Collected here are the defect formation energy and maximum shift of a host atom of 10 oxygen interstitials. None of the values is taken from experiment, since each was obtained in a PBE+D3(BJ) calculation with VASP.

```
crystal	crystal structure	defect	defect formation energy (eV)	max. shift of a host atom (Å)
TiSn2Se3S3	P3m1	O interstitial, cell of 37 atoms	-0.504	0.382
Te	C2	O interstitial, −2% biaxial strain in the (11-20) plane, cell of 25 atoms	-0.493	0.450
TaMo3S8	Pmm2	O interstitial, cell of 25 atoms	0.029	0.330
TiSnSeS3	P3m1	O interstitial, cell of 25 atoms	-1.260	0.791
WSe2	P6_3/mmc	O interstitial, cell of 25 atoms	-0.061	0.097
NbWSe2S2	P-6m2	O interstitial, cell of 25 atoms	-0.463	0.121
VWSe2S2	P3m1	O interstitial, cell of 25 atoms	-0.335	0.461
TiMoSe2S2	P-6m2	O interstitial, cell of 25 atoms	-1.662	0.700
NbWS4	P-6m2	O interstitial, cell of 25 atoms	-0.269	0.340
ZrHfSeS3	P3m1	O interstitial, cell of 25 atoms	-1.294	0.976
```

At the upper end of the maximum shift of a host atom values stands the O interstitial in ZrHfSeS3 with 0.976 Å, and at the lower end stands the O interstitial in WSe2 with 0.097 Å. A general tendency emerges from the data, in that a lower defect formation energy is usually found in crystals with a larger maximum shift of a host atom.

An exception to the trend appears when the O interstitial in VWSe2S2 is compared with the O interstitial in TiSn2Se3S3. The maximum shift of a host atom of the O interstitial in VWSe2S2, 0.461 Å, is larger than that of the O interstitial in TiSn2Se3S3, 0.382 Å, and still its defect formation energy is higher, −0.335 eV against −0.504 eV. A second departure from this tendency appears for the O interstitial in NbWS4 and the O interstitial in NbWSe2S2: although the O interstitial in NbWS4 has the larger maximum shift of a host atom (0.340 Å against 0.121 Å), its defect formation energy of −0.269 eV is higher than the −0.463 eV found for the O interstitial in NbWSe2S2. Averaged over the 4 crystals that contain tungsten, the maximum shift of a host atom comes to 0.255 Å, compared with 0.605 Å for the others.

All defects considered are neutral, with energies given for atoms exchanged with the pure elements.